The volume per atom, formation energy and density in this table were calculated for 15 crystals that contain cobalt with PBEsol. The calculations were run in VASP. Unlike the other columns, the mean atomic mass comes from the formula alone and not from the calculations.

```
crystal              volume per atom (Å³)  formation energy (eV/atom)  density (g/cm³)  mean atomic mass (u)
Ta3CoS6 (P6_322)                    16.00                       -1.10             8.24                  79.4
Mn2Co3Au3 (P-4m2)                   13.53                        0.10            13.46                 109.7
TiCo2PtSi4 (Pm)                     13.45                       -0.56             7.30                  59.1
Co3NiSn2 (Amm2)                     13.31                        0.05             9.83                  78.8
CoRu2W (P4/mmm)                     13.05                       -0.03            14.15                 111.2
Al2CoRh (C2/m)                      12.90                       -0.47             6.95                  54.0
CoPd (P3m1)                         12.71                        0.09            10.80                  82.7
ZrCo6SiGe5 (P-6m2)                  12.58                       -0.46             8.49                  64.3
CoNi2PtSi4 (Pm)                     12.49                       -0.65             8.04                  60.5
Mg5Co9P7 (P-6)                      12.17                       -0.66             5.65                  41.4
TiCo6Si2Ge4 (P-6m2)                 12.10                       -0.48             7.90                  57.6
ZnCo3Ni3Pd (P4mm)                   11.27                       -0.02             9.67                  65.6
FeCo6Pt (Fm-3m)                     11.20                        0.00            11.20                  75.6
MnFe14Co (Cmmm)                     10.83                        0.02             8.58                  56.0
Na3Co3GeO8 (P2/m)                   10.02                       -1.52             4.93                  29.8
```

- Of all entries, Na3Co3GeO8 has the lowest formation energy at -1.52 eV/atom, and Mn2Co3Au3 the highest at 0.10 eV/atom.
- In general, the density tends to be higher where the formation energy is higher, though not in every case.
- Co3NiSn2 goes against this trend. Its formation energy is higher than that of CoRu2W, 0.05 eV/atom against -0.03 eV/atom. Yet its density is lower, 9.83 g/cm³ against 14.15 g/cm³.
- For the 3 crystals in the table that contain germanium, the mean formation energy comes to -0.82 eV/atom. The remaining crystals have a mean of -0.27 eV/atom.